# Crystals of three elements, with computed mean nearest-neighbour distance, density of states near the Fermi level and Fermi velocity

The table below lists the mean nearest-neighbour distance, density of states near the Fermi level and Fermi velocity of 7 crystals of three elements, as calculated with HSE03 in the unnamed plane-wave code. Unlike the other columns, the mean atomic mass is obtained from the formula alone and was not calculated.

| crystal | structure | mean nearest-neighbour distance (Å) | DOS within 0.2 eV of the Fermi level (states/eV per atom) | mean Fermi velocity (×10⁵ m/s) | mean atomic mass (u) |
|---|---|---|---|---|---|
| HfW2N | Cmmm | 2.1440 | 0.57 | 3.8 | 140.04 |
| HfMo2N | Cmmm | 2.1353 | 0.59 | 4.2 | 96.10 |
| HfTi2N | Cmmm | 2.1031 | 0.32 | 4.5 | 72.06 |
| Zn2InN | R-3m | 2.3553 | 0.24 | 5.9 | 64.90 |
| Mg2InN | R-3m | 2.3935 | 0.18 | 6.1 | 44.36 |
| InCd2N | R-3m | 2.5482 | 0.27 | 6.6 | 88.41 |
| InCu2N | R-3m | 2.2699 | 0.35 | 7.4 | 63.98 |

Of the crystals listed, InCu2N has the highest Fermi velocity (7.4 ×10⁵ m/s), while HfW2N has the lowest Fermi velocity (3.8 ×10⁵ m/s). As a rule, though not without exceptions, the Fermi velocity is lower for those crystals whose mean atomic mass is higher. Exceptions do occur. For InCd2N, a mean atomic mass of 88.41 u is found together with a Fermi velocity of 6.6 ×10⁵ m/s, and for Zn2InN, a mean atomic mass of 64.90 u together with a Fermi velocity of 5.9 ×10⁵ m/s. Thus InCd2N has the higher mean atomic mass, but its Fermi velocity is higher. The crystals Zn2InN and InCu2N have nearly the same mean atomic mass (64.90 u and 63.98 u), yet their values of Fermi velocity differ clearly: 5.9 ×10⁵ m/s against 7.4 ×10⁵ m/s.